Crystals that contain iron compared by longitudinal speed of sound, Young's modulus, volume per atom and Poisson's ratio

This table brings together 11 crystals that contain iron and their longitudinal speed of sound, Young's modulus, volume per atom and Poisson's ratio. The numbers come from SevenNet-l3i5 calculations run in SevenNet 0.13.0.

```
crystal             longitudinal speed of sound (km/s)  Young's modulus (GPa)  volume per atom (Å³)  Poisson's ratio
FeGe2 (P4/mmm)                                    4.56                  65.18                  14.6            0.415
Fe3Rh3SiGe2 (P-6)                                 5.15                 113.70                  14.2            0.388
Fe3Pd2 (P4/mmm)                                   5.30                 137.84                  13.5            0.383
MnFe2Ni2Pd (Cm)                                   4.83                 119.70                  12.5            0.360
Al3FeCo2Ni2 (I4mm)                                6.20                 153.21                  11.9            0.353
FeCoSn2 (P6/mmm)                                  4.45                 104.79                  17.6            0.345
Fe3Ni8Au (Pmmm)                                   5.33                 179.23                  11.7            0.344
FeNi3O4 (Pm-3m)                                   7.59                 247.64                   9.7            0.329
MnFeNiPd (Pmmm)                                   4.46                 122.27                  12.7            0.327
FeNiPt2 (Pmmm)                                    4.30                 201.67                  13.6            0.316
Mn3FeCo4P4 (Pm)                                   5.64                 167.26                  11.2            0.304
```

As a rule of thumb, the volume per atom tends to be smaller where the longitudinal speed of sound is higher. There are exceptions. Fe3Rh3SiGe2 goes against this: its longitudinal speed of sound is higher than that of MnFeNiPd (5.15 km/s against 4.46 km/s), yet its volume per atom is larger (14.2 Å³ against 12.7 Å³). No crystal here goes above the longitudinal speed of sound of FeNi3O4, which is 7.59 km/s, or below that of FeNiPt2, which is 4.30 km/s.

Keep in mind that these calculations say nothing about whether every crystal here can be made, and some are known only on paper.